This table holds Poisson's ratio, density, Young's modulus and Debye temperature for 12 crystals that contain thorium. The calculations used MACE-MPA-0 as implemented in MACE 0.3.16.

```
crystal              Poisson's ratio  density (g/cm³)  Young's modulus (GPa)  elastic Debye temperature (K)
Th2SiGeO8 (I-4m2)              0.331              6.7                 154.30                         404.08
Th2FeN3 (Immm)                 0.302             10.9                 215.16                         377.78
Th2CoN3 (Immm)                 0.314             11.0                 206.36                         367.52
ThN (rock salt)                0.292             11.7                 212.13                         339.11
Th3HfPd12 (P-3m1)              0.330             12.4                 160.41                         281.03
Th2AsIO2 (P4mm)                0.287              9.2                 127.20                         279.10
ThAl2Pt (Cmcm)                 0.338              9.9                 107.54                         247.46
ThPt2 (cubic Laves)            0.393             17.2                 111.36                         188.99
Th2Cu (I4/mcm)                 0.352             11.2                  58.71                         157.19
ThBi (Imma)                    0.396             12.1                  42.31                         120.97
ThAu (Cmcm)                    0.417             13.5                  43.14                         120.53
ThPbBr6 (P-31c)                0.264              4.9                  18.17                         118.43
```

ThPt2 has the highest density, at 17.2 g/cm³. ThPbBr6 has the lowest density, at 4.9 g/cm³. Crystals with a higher density mostly have a higher Poisson's ratio as well. ThN and Th2SiGeO8 break the trend. With 11.7 g/cm³, the density of ThN is higher than the 6.7 g/cm³ of Th2SiGeO8. The Poisson's ratio of ThN is lower, though: 0.292 against 0.331.